## Crystals that contain beryllium, computed density and volume per atom

The table lists density and volume per atom for 11 crystals that contain beryllium, calculated with PBE in the unnamed code. Unlike the other columns, mean atomic mass is fixed by the formula.

```
crystal      structure  density (g/cm³)  mean atomic mass (u)  volume per atom (Å³)
BeCdS4            P2_1             3.63                 41.61                 19.02
BeTe              Pbca             4.75                 68.31                 23.87
Be4Cd4Te5O3         P1             4.33                 73.23                 28.10
ZnBe2Te5         P-42m             5.13                 90.18                 29.20
Be3CdTe4         P-4m2             5.25                 81.23                 25.69
Be8H             P-42m             1.76                  8.12                  7.68
BaBe3H6           Pmma             2.85                 17.04                  9.94
BeB              P-6m2             2.33                  9.91                  7.07
Be6N             Pm-3m             1.61                  9.73                 10.01
BeGe2         P4_2/mmc             2.87                 51.42                 29.75
Be7Te              P-3             3.40                 23.84                 11.63
```

At the top of the density range is Be3CdTe4 with 5.25 g/cm³. At the bottom is Be6N with 1.61 g/cm³. As a rule, the mean atomic mass is higher in crystals whose density is higher.

An exception: BeCdS4 has a higher density than BeGe2 (3.63 g/cm³, 2.87 g/cm³), while its mean atomic mass of 41.61 u is lower than the 51.42 u of BeGe2. Why BeGe2 is less dense than BeCdS4 even with heavier atoms: each atom of BeGe2 has 29.75 Å³, each atom of BeCdS4 only 19.02 Å³. As density is mean atomic mass over volume per atom, that accounts for it. Volumes calculated with PBE are usually a little larger than measured ones, so densities end up a little too low.